### Computed values: mean nearest-neighbour distance, Poisson's ratio, elastic constant C12 and maximum zone-centre phonon frequency without LO shift of crystals that contain germanium

Below you will find 11 crystals that contain germanium. Their mean nearest-neighbour distance, Poisson's ratio, elastic constant C12 and maximum zone-centre phonon frequency without LO shift were calculated with PBE, and the unnamed code was the program used.

```
crystal             mean nearest-neighbour distance (Å)  Poisson's ratio  C12 (GPa)  max. phonon at Γ, no LO shift (cm⁻¹)
Pt2SiGe (P4/mmm)                                   2.72           0.4559        154                                   167
Hf3Ge3N8 (P-6)                                     1.92           0.3730        132                                   839
LuNbSiGeO8 (I-4m2)                                 1.78           0.3015         65                                   995
Zn2GeSnO6 (R3)                                     1.97           0.3012        143                                   663
Cs4TiGeCl12 (R-3m)                                 2.67           0.2849          6                                   340
GePb4C3 (P-43m)                                    2.42           0.2803         46                                   435
MgGeN2 (P3m1)                                      1.89           0.2683         88                                   794
Si4Ge5Pb (I-4m2)                                   2.47           0.2301         28                                   378
Si9Ge5 (R3m)                                       2.39           0.2051         41                                   482
ZrGeTe (P4/nmm)                                    2.88           0.1848         48                                   227
GeO2 (P4_12_12)                                    1.77           0.0681          3                                   893
```

The highest Poisson's ratio belongs to Pt2SiGe, at 0.4559. At the other end sits GeO2, whose Poisson's ratio of 0.0681 is the lowest in the table. As a general pattern, the Poisson's ratio tends to be higher where the elastic constant C12 is higher. Some crystals may not follow it. Looking closely, ZrGeTe and Cs4TiGeCl12 do not fit the pattern. The elastic constant C12 is 48 GPa for ZrGeTe and 6 GPa for Cs4TiGeCl12, while the Poisson's ratio is 0.1848 for ZrGeTe and 0.2849 for Cs4TiGeCl12, so the Poisson's ratio of ZrGeTe is lower.